A table of point defects in crystals that contain carbon with their change in volume per atom, density of states near the Fermi level and distance to the site's neighbours

We consider 12 point defects in crystals that contain carbon. Their change in volume per atom, density of states near the Fermi level and distance to the site's neighbours, given in the table, are results of PBE calculations carried out in Quantum ESPRESSO.

| crystal | crystal structure | defect | change in volume (%) | DOS within 0.4 eV of the Fermi level (states/eV per atom) | mean distance to neighbours (Å) |
|---|---|---|---|---|---|
| Si7GeC6 | Imm2 | 14.3% In | 7.357 | 0.08 | 2.24 |
| Hf2InC | P6_3/mmc | 25% Sn, +1.5% biaxial strain in the (0001) plane | -0.701 | 0.28 | 3.23 |
| NbSi5Ge3C3 | P3m1 | 16.7% N | 0.963 | 0.31 | 2.01 |
| ZrNb2C3 | P-3m1 | 16.7% O | 0.395 | 0.34 | 2.40 |
| Ta2NbSiC2 | I4mm | Mo-doped, cell of 30 atoms | -0.625 | 0.37 | 2.18 |
| Ti3CN2 | P-3m1 | 16.7% Hf | 4.110 | 0.37 | 2.24 |
| Ti2CN | P-3m1 | 12.5% Hf | 3.140 | 0.40 | 2.22 |
| Ti3Al2W3C4 | P-3m1 | 16.7% Zr | 2.101 | 0.41 | 2.32 |
| Nb2CN | Imm2 | 25% S | 5.397 | 0.46 | 2.39 |
| TaVC | P3m1 | N-doped, cell of 27 atoms | -0.428 | 0.48 | 2.11 |
| NbVCN | R3m | Cl-doped, cell of 28 atoms | 3.934 | 0.58 | 2.51 |
| Ti7NbC4 | R3m | 25% Cl | 5.500 | 0.73 | 2.37 |

For these crystals, knowing the change in volume per atom tells us little about the density of states near the Fermi level. The density of states near the Fermi level ranges from 0.08 states/eV per atom for Si7GeC6 with 14.3% In to 0.73 states/eV per atom for Ti7NbC4 with 25% Cl. The change in volume per atom hardly distinguishes Nb2CN with 25% S (5.397 %) from Ti7NbC4 with 25% Cl (5.500 %). The density of states near the Fermi level, however, does: 0.46 states/eV per atom for Nb2CN with 25% S, 0.73 states/eV per atom for Ti7NbC4 with 25% Cl. If we separate the 3 crystals that contain silicon from the rest, we find a mean density of states near the Fermi level of 0.25 states/eV per atom for them and of 0.45 states/eV per atom for the others.